Listed are 11 crystals of space group C2/c with their mean nearest-neighbour distance, Young's modulus and bulk modulus, each calculated with MACE-MPA-0 in MACE 0.3.16.

```
crystal    mean nearest-neighbour distance (Å)  Young's modulus (GPa)  bulk modulus (GPa)
PdAs2                                    2.454                  94.73                  81
SrC2                                     1.758                  50.86                  54
CaAg2O2                                  2.135                  29.73                  37
BaNaCuO2                                 2.090                  41.09                  46
FeCo3                                    2.475                 148.99                 160
CoNiRuGe6                                2.475                  89.31                 124
Zn3Sb2O8                                 1.917                  49.43                  35
Cs4SnO4                                  2.424                  21.41                  27
YSc2In2N5                                2.279                 267.47                 173
Ti2CrN3                                  2.057                 311.75                 233
Fe4B3                                    1.962                 342.55                 223
```

The Young's modulus of Fe4B3, 342.55 GPa, is the highest in the table, and that of Cs4SnO4, 21.41 GPa, is the lowest. On the whole, the Young's modulus rises with the bulk modulus, though not in every case. The tendency does not hold for CaAg2O2 and Zn3Sb2O8: the bulk modulus of CaAg2O2 is higher (37 GPa against 35 GPa), but its Young's modulus, 29.73 GPa, is lower than that of Zn3Sb2O8, 49.43 GPa. The mean Young's modulus is 35.41 GPa for the 4 crystals that contain oxygen and 186.52 GPa for all others.